For 13 films with (11-20) faces, the ionisation energy, electron affinity and band gap below were calculated with PBE+D4 in VASP 6.6.1. A separate method, PBEsol, was used to relax the structures first.

| crystal | crystal structure | film | ionisation energy (eV) | electron affinity (eV) | band gap (eV) |
|---|---|---|---|---|---|
| BaSrNF(11-20) | R3m | 5.8 Å | 2.2 | 1.864 | 0.3 |
| Ca2BrN(11-20) | R-3m | 3.7 Å | 2.9 | 1.842 | 1.1 |
| GaIn2SbAs2(11-20) | P3m1 | 8.6 Å | 4.8 | 3.909 | 0.9 |
| In2AsP(11-20) | R3m | 8.4 Å | 5.0 | 3.944 | 1.1 |
| GaAs(11-20) | wurtzite | 8.0 Å | 5.2 | 3.764 | 1.4 |
| LiInAsCl(11-20) | R3m | 8.4 Å | 5.2 | 3.564 | 1.6 |
| InN(11-20) | wurtzite | 7.1 Å | 5.3 | 4.792 | 0.6 |
| GaInAsP(11-20) | P3m1 | 4.1 Å | 5.5 | 3.752 | 1.7 |
| KNaI2(11-20) | R-3m | 4.7 Å | 5.6 | 1.985 | 3.6 |
| Al2GaP2N(11-20) | P3m1 | 3.6 Å | 5.6 | 3.788 | 1.8 |
| Cd2SeS(11-20) | R3m | 6.3 Å | 5.7 | 4.044 | 1.7 |
| MgCdTe2(11-20) | P3m1 | 4.6 Å | 5.8 | 3.136 | 2.6 |
| ZnS(11-20) | wurtzite | 3.8 Å | 6.3 | 3.078 | 3.2 |

Crystals with a larger band gap mostly have a higher ionisation energy. An exception: Ca2BrN(11-20) has a larger band gap than InN(11-20) (1.1 eV against 0.6 eV), and still its ionisation energy of 2.9 eV is lower than that of InN(11-20), 5.3 eV. The tendency fails for KNaI2(11-20) and MgCdTe2(11-20) too. With 3.6 eV against 2.6 eV, the band gap of KNaI2(11-20) is larger, yet its ionisation energy, 5.6 eV, is lower than the 5.8 eV found for MgCdTe2(11-20). The ionisation energy ranges from 2.2 eV for BaSrNF(11-20) to 6.3 eV for ZnS(11-20).